Calculated values of bulk modulus, elastic constant C11 and volume per atom for a set of crystals that contain germanium

This table collects 18 crystals that contain germanium. Their bulk modulus, elastic constant C11 and volume per atom were calculated with SevenNet 0.13.0 at the SevenNet-l3i5 level.

```
crystal      structure  bulk modulus (GPa)  C11 (GPa)  volume per atom (Å³)
Cs2GeSnI6         P4/m               12.86      17.55                46.111
Ge3Pb             P3m1               50.17      65.60                28.499
Ca6GeSnO2       P4/mmm               59.16     106.27                22.055
Ge7C             P-43m               61.79      81.91                20.995
Si7Ge            P-43m               89.67     138.17                20.795
Pd4GePb          P-6m2              134.74     165.82                16.947
NbGe2           I4/mmm              133.27     231.80                16.693
SrAl2Ge2O8         P-3               80.78     147.54                15.105
Hf3Co3SiGe2        P-6              165.46     225.10                14.959
MoSiGe          P4/mmm              202.18     262.63                14.610
TaWSi3Ge          P4mm              199.63     264.09                14.532
Ni4GeSn          P-6m2              157.63     197.88                12.888
TiGeC2            P3m1              174.25     285.42                12.782
Mn2Co4HgGe        R-3m              189.27     288.17                12.534
Mg2GeO4          I-42d               94.41     117.90                12.533
Ge3N4            I-43d              181.92     258.20                11.595
Mg4SiGeO8         P3m1              111.72     163.53                11.088
MgZnGeSnO6          R3              134.27     278.73                11.074
```

Of all entries, Cs2GeSnI6 has the lowest bulk modulus and MoSiGe the highest, at 12.86 GPa and 202.18 GPa respectively. On the whole, elastic constant C11 and bulk modulus rise together here: a higher elastic constant C11 usually comes with a higher bulk modulus. The trend does not hold for TiGeC2 and MoSiGe. TiGeC2 has a higher elastic constant C11 than MoSiGe (285.42 GPa and 262.63 GPa). Its bulk modulus of 174.25 GPa is still lower than the 202.18 GPa of MoSiGe.